## The lattice parameter c and mean nearest-neighbour distance of crystals of space group Amm2 that contain tellurium, calculated

For 15 crystals of space group Amm2 that contain tellurium, the table shows lattice parameter c and mean nearest-neighbour distance. These are results of Stillinger-Weber calculations run in LAMMPS. Mean atomic mass is not a calculated result. It follows from the formula.

| crystal | c (Å) | mean atomic mass (u) | mean nearest-neighbour distance (Å) |
|---|---|---|---|
| Zn4TeS3 | 11.208 | 61 | 2.40 |
| Zn7HgTe2Se6 | 11.723 | 87 | 2.49 |
| Zn3CdTe2S2 | 11.892 | 78 | 2.48 |
| ZnCd3TeSe2S | 11.992 | 90 | 2.56 |
| Zn4Te3Se | 12.010 | 90 | 2.55 |
| Cd4TeS3 | 12.042 | 84 | 2.56 |
| ZnCd3TeSe3 | 12.152 | 96 | 2.56 |
| Zn2Cd2Te2SeS | 12.183 | 90 | 2.52 |
| Cd3HgTeSeS2 | 12.206 | 101 | 2.58 |
| Cd7HgTe2Se6 | 12.339 | 107 | 2.64 |
| Zn3CdTe4 | 12.380 | 102 | 2.66 |
| Zn3HgTe4 | 12.388 | 113 | 2.66 |
| Cd4Te3Se | 12.761 | 114 | 2.72 |
| ZnHg3Te4 | 12.766 | 147 | 2.72 |
| ZnCd3Te4 | 12.771 | 114 | 2.73 |

A larger mean nearest-neighbour distance tends to go with a larger lattice parameter c, though not in every case. ZnCd3TeSe2S and Zn2Cd2Te2SeS are an exception. The mean nearest-neighbour distance of ZnCd3TeSe2S, 2.56 Å, exceeds that of Zn2Cd2Te2SeS, 2.52 Å, yet the lattice parameter c of ZnCd3TeSe2S is smaller: 11.992 Å against 12.183 Å. The 6 crystals that contain sulfur have a mean lattice parameter c of 11.921 Å. The others average 12.366 Å. At the top of the range in lattice parameter c stands ZnCd3Te4, with 12.771 Å. At the bottom stands Zn4TeS3, with 11.208 Å.